Using MACE at the MACE-MPA-0 level, we have calculated the maximum shift of a host atom and outward shift of the neighbours of 8 point defects in crystals that contain scandium. The results are collected in the table below.

```json
[
  {"crystal": "ScAl2GaO6", "crystal structure": "R3", "defect": "Sc-on-Ga antisite, cell of 40 atoms", "max. shift of a host atom (Å)": 0.084, "mean outward shift of neighbours (Å)": 0.06},
  {"crystal": "ScAlGa2O6", "crystal structure": "R3", "defect": "Ga-on-Al antisite, cell of 40 atoms", "max. shift of a host atom (Å)": 0.072, "mean outward shift of neighbours (Å)": 0.06},
  {"crystal": "Sc2ZrAs2Se2", "crystal structure": "Pmmm", "defect": "Se-on-As antisite (4-fold site), cell of 28 atoms", "max. shift of a host atom (Å)": 0.071, "mean outward shift of neighbours (Å)": 0.05},
  {"crystal": "Sc4AlInN6", "crystal structure": "C2/m", "defect": "In-on-Sc antisite (site 1 of 2), cell of 24 atoms", "max. shift of a host atom (Å)": 0.061, "mean outward shift of neighbours (Å)": 0.04},
  {"crystal": "ScNi2", "crystal structure": "cubic Laves", "defect": "Sc-on-Ni antisite, cell of 24 atoms", "max. shift of a host atom (Å)": 0.132, "mean outward shift of neighbours (Å)": 0.03},
  {"crystal": "ScGaIn4N6", "crystal structure": "C2/m", "defect": "N vacancy (next to 1 Ga, 3 In and 2 Sc), cell of 23 atoms", "max. shift of a host atom (Å)": 0.109, "mean outward shift of neighbours (Å)": 0.01},
  {"crystal": "ScAl2In3N6", "crystal structure": "P3m1", "defect": "N vacancy (site 2 of 6), cell of 35 atoms", "max. shift of a host atom (Å)": 0.195, "mean outward shift of neighbours (Å)": -0.09},
  {"crystal": "ThSc3As4", "crystal structure": "Pm-3m", "defect": "Th vacancy, cell of 31 atoms", "max. shift of a host atom (Å)": 0.112, "mean outward shift of neighbours (Å)": -0.11}
]
```

The outward shift of the neighbours and the maximum shift of a host atom broadly move in opposite directions: where the former is larger, the latter is usually smaller. The Sc-on-Ga antisite in ScAl2GaO6 and the In-on-Sc antisite in Sc4AlInN6 run counter to this tendency. The outward shift of the neighbours of the Sc-on-Ga antisite in ScAl2GaO6 (0.06 Å) exceeds that of the In-on-Sc antisite in Sc4AlInN6 (0.04 Å), whereas the maximum shift of a host atom of the Sc-on-Ga antisite in ScAl2GaO6 (0.084 Å) is larger than that of the In-on-Sc antisite in Sc4AlInN6 (0.061 Å). Values of the maximum shift of a host atom range from 0.061 Å for the In-on-Sc antisite in Sc4AlInN6 to 0.195 Å for the N vacancy in ScAl2In3N6.